# Elastic constant C11 and maximum zone-centre phonon frequency without LO shift across crystals of space group I4/mmm that contain boron, as calculated

The elastic constant C11 and maximum zone-centre phonon frequency without LO shift shown for these 12 crystals of space group I4/mmm that contain boron are calculated values, obtained with PET-OMat-S in UPET.

```
crystal   C11 (GPa)  max. phonon at Γ, no LO shift (cm⁻¹)
BaGa2B2         139                                 400.9
BaZn2B2         167                                 422.2
LaMo2B2         180                                 468.9
MgFe2B2         257                                 585.7
Ni5B            189                                 676.6
BaPt2B2         217                                 751.2
Pt5B            199                                 772.8
LaGdB8C4        279                                1346.5
LaYB8C4         288                                1360.3
Li2YB2C         139                                1373.2
YAg2B2C         154                                1455.2
KAg2BN2          62                                1619.4
```

The highest elastic constant C11 in the table belongs to LaYB8C4, at 288 GPa, and the lowest elastic constant C11 to KAg2BN2, at 62 GPa. Knowing the maximum zone-centre phonon frequency without LO shift of a crystal here says little about its elastic constant C11. Those that contain lanthanum, 3 in all, reach a mean elastic constant C11 of 249 GPa, while the remaining crystals average 169 GPa. The maximum zone-centre phonon frequency without LO shift of LaYB8C4 is 1360.3 cm⁻¹, almost that of Li2YB2C, 1373.2 cm⁻¹. Their elastic constants C11, 288 GPa and 139 GPa, are clearly apart.